### Films that contain arsenic: electron affinity and minimum direct gap

Electron affinity and minimum direct gap of 6 films that contain arsenic, from r2SCAN+D3(BJ) calculations in VASP. Prior structure relaxation: PBEsol.

```json
[
  {"crystal": "GaInAs2(010)", "crystal structure": "Cm", "film": "6.2 Å", "electron affinity (eV)": 4.6, "minimum direct gap (eV)": 0.9},
  {"crystal": "InAs(110)", "crystal structure": "zinc blende", "film": "12.9 Å", "electron affinity (eV)": 4.2, "minimum direct gap (eV)": 0.9},
  {"crystal": "Al2InSbAs2(010)", "crystal structure": "Imm2", "film": "4.2 Å", "electron affinity (eV)": 3.7, "minimum direct gap (eV)": 1.3},
  {"crystal": "Ga3In2As5(11-20)", "crystal structure": "R3m", "film": "4.1 Å", "electron affinity (eV)": 3.6, "minimum direct gap (eV)": 2.0},
  {"crystal": "Ga3AsPN(010)", "crystal structure": "Cm", "film": "3.7 Å", "electron affinity (eV)": 3.5, "minimum direct gap (eV)": 2.6},
  {"crystal": "In3As2N(11-20)", "crystal structure": "P3m1", "film": "8.1 Å", "electron affinity (eV)": 4.5, "minimum direct gap (eV)": 0.8}
]
```

Of all entries, Ga3AsPN(010) has the largest minimum direct gap and In3As2N(11-20) the smallest minimum direct gap, with 2.6 eV and 0.8 eV. Mostly, a crystal with a larger electron affinity has a smaller minimum direct gap.

GaInAs2(010) and In3As2N(11-20) go against this. GaInAs2(010) has the larger electron affinity (4.6 eV against 4.5 eV) but a larger minimum direct gap (0.9 eV against 0.8 eV). 3 crystals contain gallium. Their mean minimum direct gap is 1.8 eV, that of the others 1.0 eV.